The table below gives the maximum atomic spin moment, gap between filled and empty levels and substitution energy of 7 nickel-doped crystals, which I calculated with r2SCAN in VASP 6.6.1.

```
crystal  crystal structure                      defect  max. spin moment of an atom (μB)  gap between filled and empty levels (eV)  substitution energy (eV)
MgZnO2                P3m1  Ni-doped, cell of 36 atoms                               1.6                                       0.0                       2.2
CrFeO3                 R-3  Ni-doped, cell of 40 atoms                               4.0                                       0.0                       1.5
GaInO3            P6_3/mmc  Ni-doped, cell of 40 atoms                               0.8                                       0.0                       3.7
AlGa3P4              P-43m  Ni-doped, cell of 32 atoms                               1.3                                       0.1                       1.9
PbS              rock salt  Ni-doped, cell of 32 atoms                               1.4                                       0.4                       1.5
Cu2O                 Pn-3m  Ni-doped, cell of 24 atoms                               0.7                                       0.5                       0.4
BaCu2O2           I4_1/amd  Ni-doped, cell of 30 atoms                               0.9                                       1.0                       0.4
```

I see a general tendency for the substitution energy to decrease as the gap between filled and empty levels increases. Ni-doped AlGa3P4 and Ni-doped CrFeO3 go against this: Ni-doped AlGa3P4 has the larger gap between filled and empty levels of the two (0.1 eV against 0.0 eV), yet its substitution energy is higher (1.9 eV against 1.5 eV). The defect energies are for neutral defects, with atoms exchanged with the pure elements.